**Results: formation energy, band gap, mean nearest-neighbour distance and effective electron mass of crystals of three elements**

All 12 crystals of three elements in the table were calculated in VASP 6.6.1 with SCAN, and the formation energy, band gap, mean nearest-neighbour distance and effective electron mass given are the resulting values.

```
crystal  structure  formation energy (eV/atom)  band gap (eV)  mean nearest-neighbour distance (Å)  electron mass (mₑ)
Al2SbAs      P-4m2                     -0.3666            1.0                                2.533               0.172
Al2SbAs     Pmn2_1                     -0.3790            1.1                                2.507               0.339
Ag2PbO2       C2/c                     -0.6687            1.4                                2.117               0.487
Mg2PBr        P3m1                     -1.1518            2.5                                2.559               0.244
SiSn3O8       Immm                     -2.0554            2.2                                1.898               0.247
AlGaO3      I4/mcm                     -2.2812            1.0                                1.876               0.208
ScIn3O6         Cm                     -2.2947            2.4                                2.072               0.270
LuSbO4    P2_12_12                     -2.5775            2.3                                2.000               0.374
HfGeO4        Cmmm                     -2.8098            2.2                                1.930               0.361
Sc3BiO6         R3                     -3.2015            3.3                                2.101               1.230
Sc3InO6         Pc                     -3.3502            4.4                                2.081               0.595
LuNbO4        P2_1                     -3.4172            3.1                                2.009               1.973
```

Of all the entries, LuNbO4 comes out with the largest effective electron mass (1.973 mₑ) and Al2SbAs (P-4m2) with the smallest effective electron mass (0.172 mₑ). Broadly speaking, crystals whose effective electron mass is larger mostly have a lower formation energy. One exception is Al2SbAs (Pmn2_1) against AlGaO3: Al2SbAs (Pmn2_1) has the larger effective electron mass (0.339 mₑ against 0.208 mₑ), yet its formation energy is higher, at -0.3790 eV/atom compared with -2.2812 eV/atom.